# Calculated Poisson's ratio and Drude plasma energy for crystals of the Cu3Au type

The table below lists the Poisson's ratio and Drude plasma energy of 9 crystals of the Cu3Au type. All values were calculated with PBE in VASP 6.6.1.

```
crystal,Poisson's ratio,Drude plasma energy (eV)
FeNi3,0.29,5.9
TiPt3,0.30,2.4
VPd3,0.30,4.1
AlAg3,0.37,8.3
FePd3,0.32,5.4
Pd3Pt,0.38,6.8
FePt3,0.33,5.7
La3Sn,0.27,4.0
AlCu3,0.34,8.8
```

As a rule, crystals with a higher Poisson's ratio also have a higher Drude plasma energy, though the tendency is not strict. One exception is FePd3. Its Poisson's ratio is higher than that of FeNi3 (0.32 against 0.29), yet its Drude plasma energy is lower (5.4 eV against 5.9 eV). The highest Poisson's ratio in the table belongs to Pd3Pt (0.38). The lowest Poisson's ratio belongs to La3Sn (0.27).